## Crystals that contain gallium: calculated band gaps

The table lists the band gaps of 7 crystals that contain gallium, calculated with RPBE in GPAW. The geometries were taken from an earlier relaxation with PBEsol. The mean atomic mass follows directly from the formula of each crystal and is not a calculated result.

```
crystal            mean atomic mass (u)  band gap (eV)
LaGa2BiO6 (P-3m1)                 58.33          2.327
GaP (zinc blende)                 50.35          1.743
GaIn2P3 (P3m1)                    65.38          0.742
AlGaInSb3 (Imm2)                  96.13          0.353
GaIn2SbAs2 (P3m1)                 95.16          0.000
Ga2InAsN2 (P3m1)                  59.53          0.000
GaAu4Pb (R3)                     177.47          0.000
```

On the whole, the band gap is smaller where the mean atomic mass is higher, although the tendency is not strict. One departure from this is found for AlGaInSb3 compared with Ga2InAsN2. The mean atomic mass is higher for AlGaInSb3 (96.13 u against 59.53 u), but the band gap is larger (0.353 eV against 0.000 eV). Averaged over the 4 crystals that contain indium, the band gap is 0.274 eV. For the remaining crystals the average is 1.357 eV. Band gaps from RPBE usually fall below the measured values.